# Mean nearest-neighbour distance, surface energy, work function and band gap for a set of films that contain oxygen

We have now completed PBEsol calculations in the unnamed plane-wave code for 10 films that contain oxygen, and the table below gives the resulting mean nearest-neighbour distance, surface energy, work function and band gap for each of them.

| crystal | crystal structure | film | mean nearest-neighbour distance (Å) | surface energy (J/m²) | work function (eV) | band gap (eV) |
|---|---|---|---|---|---|---|
| IrO2(110) | I4_1/amd | 6.8 Å | 1.923 | 1.72 | 5.8 | 0.00 |
| AlAgO2(10-10) | R-3m | 5.8 Å | 1.890 | 2.41 | 5.7 | 0.00 |
| Mg3Zn2O5(100) | C2/m | 4.3 Å | 1.885 | 2.61 | 5.2 | 0.00 |
| Nb2VWO8(010) | Cmm2 | 6.8 Å | 1.920 | 0.98 | 5.0 | 0.00 |
| LaRhO3(001) | Pnma | 8.1 Å | 2.076 | 1.45 | 4.2 | 0.00 |
| SrCu2O3(100) | Cmmm | 5.9 Å | 1.993 | 0.96 | 4.1 | 0.00 |
| TiNbO4(100) | I-4m2 | 5.9 Å | 1.898 | 0.80 | 3.5 | 0.00 |
| SrYCoO4(100) | I4mm | 9.2 Å | 2.020 | 1.28 | 3.4 | 0.00 |
| Ti4CO(110) | I4_1md | 4.9 Å | 2.024 | 2.79 | 3.4 | 0.00 |
| Gd2SeO2(10-11) | P-3m1 | 6.0 Å | 2.265 | 1.47 | 2.0 | 0.00 |

- Of all the entries, Gd2SeO2(10-11) shows the largest mean nearest-neighbour distance, namely 2.265 Å, and Mg3Zn2O5(100) the smallest, namely 1.885 Å.
- There is a general tendency for the mean nearest-neighbour distance to be smaller where the work function is larger, even if not every crystal follows it.
- The comparison between IrO2(110) and Mg3Zn2O5(100) runs the other way. Although the work function of IrO2(110) is larger, at 5.8 eV against 5.2 eV, its mean nearest-neighbour distance is larger, at 1.923 Å against 1.885 Å.